## Volume per atom and band gap across crystals that contain oxygen

This section reports the volume per atom and band gap of 11 crystals that contain oxygen. The values were computed at the PBE level using Quantum ESPRESSO 7.5.

| crystal | structure | volume per atom (Å³) | band gap (eV) |
|---|---|---|---|
| Li2MnFeO4 | P2 | 9.15 | 0.0 |
| LiTaO3 | R-3c | 10.88 | 3.3 |
| Zr2HfNbO8 | P-4m2 | 11.28 | 0.0 |
| Lu2MgO4 | I4/mmm | 11.55 | 3.3 |
| ZnCuO2 | Ima2 | 12.01 | 0.0 |
| NaScW2O8 | I-4 | 12.10 | 3.2 |
| BiVO4 | P-4m2 | 12.35 | 0.0 |
| YScIn2O6 | R3 | 13.27 | 2.6 |
| KCuBi2O6 | R32 | 14.42 | 0.0 |
| BaZrO3 | Imma | 15.15 | 3.2 |
| Rb2Sn2O5 | P4/mmm | 16.97 | 0.0 |

- The volume per atom and the band gap appear to vary independently of each other within this set.
- The volume per atom ranges from 9.15 Å³ for Li2MnFeO4 to 16.97 Å³ for Rb2Sn2O5.
- ZnCuO2 and NaScW2O8 have nearly the same volume per atom, at 12.01 Å³ and 12.10 Å³. Their band gaps, however, differ clearly: 0.0 eV and 3.2 eV.